# Comparing crystals of the Cu3Au type by bulk modulus, transverse speed of sound and volume per atom

The following table holds results for 18 crystals of the Cu3Au type, namely their bulk modulus, transverse speed of sound and volume per atom. These were computed with PET-OMat-S in UPET.

\begin{tabular}{lrrr}
\hline
crystal & bulk modulus (GPa) & transverse speed of sound (km/s) & volume per atom (Å³) \\
\hline
CuPd3 & 163.8 & 2.1 & 14.50 \\
Co3Ir & 113.3 & 2.8 & 11.84 \\
CaAg3 & 53.9 & 1.1 & 21.38 \\
Ni3Pt & 206.8 & 2.6 & 12.11 \\
CuAg3 & 95.4 & 1.6 & 16.38 \\
ScIn3 & 53.9 & 1.6 & 23.52 \\
AgMo3 & 203.5 & 2.8 & 15.90 \\
TaCd3 & 99.5 & 2.1 & 19.92 \\
VRu3 & 259.3 & 3.4 & 13.72 \\
Mg3Sn & 42.8 & 2.3 & 22.48 \\
Mg3Al & 35.3 & 3.2 & 21.02 \\
Pt3Pb & 173.1 & 1.5 & 17.58 \\
NiPd3 & 158.5 & 2.2 & 14.28 \\
RhRu3 & 284.2 & 3.9 & 13.84 \\
La3Al & 35.5 & 1.7 & 30.84 \\
YTl3 & 44.5 & 1.2 & 27.31 \\
TaIr3 & 307.7 & 3.1 & 15.11 \\
Th3Na & 44.3 & 1.5 & 32.07 \\
\hline
\end{tabular}

At 32.07 Å³, the volume per atom of Th3Na is the largest in this set, while Co3Ir has the smallest volume per atom, 11.84 Å³. Across most of the table, the crystals with a higher bulk modulus are the ones with a smaller volume per atom. This does not hold for TaIr3 and Co3Ir. Although TaIr3 has the higher bulk modulus of the two (307.7 GPa against 113.3 GPa), its volume per atom is larger, at 15.11 Å³ against 11.84 Å³. The comparison of YTl3 with Mg3Al gives a further exception. Although YTl3 reaches a higher bulk modulus of 44.5 GPa, compared with 35.3 GPa for Mg3Al, its volume per atom (27.31 Å³) is larger than that of Mg3Al (21.02 Å³).